## Crystals of space group Cmmm: bulk modulus and density of states near the Fermi level

For 10 crystals of space group Cmmm, we calculated the bulk modulus and density of states near the Fermi level. The calculations used PBE and were carried out in VASP 6.6.1.

```json
[
  {"crystal": "S", "bulk modulus (GPa)": 84.77, "DOS within 0.2 eV of the Fermi level (states/eV per atom)": 0.5},
  {"crystal": "TaNb", "bulk modulus (GPa)": 182.59, "DOS within 0.2 eV of the Fermi level (states/eV per atom)": 1.4},
  {"crystal": "HfTiN", "bulk modulus (GPa)": 197.68, "DOS within 0.2 eV of the Fermi level (states/eV per atom)": 0.5},
  {"crystal": "ZrTiN", "bulk modulus (GPa)": 186.25, "DOS within 0.2 eV of the Fermi level (states/eV per atom)": 0.5},
  {"crystal": "CrW", "bulk modulus (GPa)": 273.26, "DOS within 0.2 eV of the Fermi level (states/eV per atom)": 0.7},
  {"crystal": "RhIrO4", "bulk modulus (GPa)": 249.74, "DOS within 0.2 eV of the Fermi level (states/eV per atom)": 0.5},
  {"crystal": "HfTiC", "bulk modulus (GPa)": 180.42, "DOS within 0.2 eV of the Fermi level (states/eV per atom)": 0.6},
  {"crystal": "TaSi", "bulk modulus (GPa)": 180.30, "DOS within 0.2 eV of the Fermi level (states/eV per atom)": 0.4},
  {"crystal": "LiZr2InNi", "bulk modulus (GPa)": 76.26, "DOS within 0.2 eV of the Fermi level (states/eV per atom)": 0.9},
  {"crystal": "PtOsO4", "bulk modulus (GPa)": 239.76, "DOS within 0.2 eV of the Fermi level (states/eV per atom)": 0.5}
]
```

For this set of crystals, the bulk modulus does not track the density of states near the Fermi level. CrW has the highest bulk modulus in the table. The lowest belongs to LiZr2InNi.